We calculated the band gap and mean nearest-neighbour distance of 9 crystals that contain tin with LDA. The runs were done in Quantum ESPRESSO. The table shows the results. The band gaps here use LDA. They are usually smaller than measured values.

```
crystal	band gap (eV)	mean nearest-neighbour distance (Å)
PtSn2 (fluorite)	0.000	2.770
SnPbTeSe (P4/mmm)	0.000	3.069
SnP (I4mm)	0.000	2.595
HfTiSn2O6 (Fm-3m)	1.735	2.115
PtSn4 (Ccce)	0.000	2.766
ZnSnSe2 (I4/mcm)	0.000	2.866
RbKSn2O3 (R-3m)	0.824	2.290
ZrSiGeSnO8 (I-4m2)	3.107	1.752
SnO2 (P4_2/nmc)	1.100	2.022
```

- The band gap and the mean nearest-neighbour distance tend to move in opposite directions. A larger band gap mostly goes with a smaller mean nearest-neighbour distance.
- Compare HfTiSn2O6 and SnO2. HfTiSn2O6 has a larger band gap, 1.735 eV against 1.100 eV. Yet its mean nearest-neighbour distance is larger, 2.115 Å against 2.022 Å.
- The mean nearest-neighbour distance ranges from 1.752 Å for ZrSiGeSnO8 to 3.069 Å for SnPbTeSe.